# Crystals of space group P3m1: band gaps

This table gives 15 crystals of space group P3m1 with their band gaps, calculated in VASP with G0W0@PBE. Structures were relaxed beforehand with r2SCAN. Mean atomic mass is taken from the formula alone.

| crystal | band gap (eV) | mean atomic mass (u) |
|---|---|---|
| YAlBN3 | 2.485 | 28.12 |
| Mg2Hg2SeS3 | 1.063 | 78.12 |
| SiGe2 | 0.920 | 57.78 |
| SiC | 2.614 | 20.05 |
| BaTiS3 | 1.505 | 56.28 |
| AlIn2As3 | 0.771 | 80.23 |
| GaIn5P6 | 1.101 | 69.14 |
| GeC | 2.551 | 42.32 |
| Mg3HgSe2S2 | 1.929 | 61.95 |
| ScGaN2 | 3.024 | 35.67 |
| YAlN2 | 2.637 | 35.98 |
| Li4SeS3 | 2.037 | 25.36 |
| SnC | 1.284 | 65.36 |
| Ga3AlAs4 | 1.397 | 66.98 |
| GeC5 | 1.905 | 22.11 |

Band gap is largest for ScGaN2 (3.024 eV) and smallest for AlIn2As3 (0.771 eV). Band gap tends to be smaller where mean atomic mass is higher. GeC and GeC5 go against this: GeC has the higher mean atomic mass (42.32 u against 22.11 u) but the larger band gap (2.551 eV against 1.905 eV). In the series SiC 2.614 eV, GeC 2.551 eV, SnC 1.284 eV, one element moves down its group and band gap decreases at every step.